### Crystals of space group P2_1/m: band gaps

This table gives calculated band gaps of 11 crystals of space group P2_1/m. The calculations were done with LDA in GPAW. The geometries come from a prior relaxation with rev-vdW-DF2. The mean atomic mass needs no calculation, since it follows from each formula.

```
crystal    mean atomic mass (u)  band gap (eV)
ZnSnO2                     54.0          1.086
Sn2PbO3                    82.1          0.578
ReWTe4                    146.7          0.000
Si4Sb3Br3                  71.7          0.000
MgSnO2                     43.8          1.797
SnPbO2                     89.5          0.510
Ge2TeSe                    88.0          0.244
GeSnTe2                   111.6          0.200
Ge4Sb3Br3                  89.6          0.000
CdSnO2                     65.8          0.529
MoSe2                      84.6          0.000
```

Most crystals with a larger band gap have a lower mean atomic mass, with some exceptions. The trend does not always hold. SnPbO2 has a larger band gap than Si4Sb3Br3 (0.510 eV against 0.000 eV), yet its mean atomic mass is higher: 89.5 u compared with 71.7 u.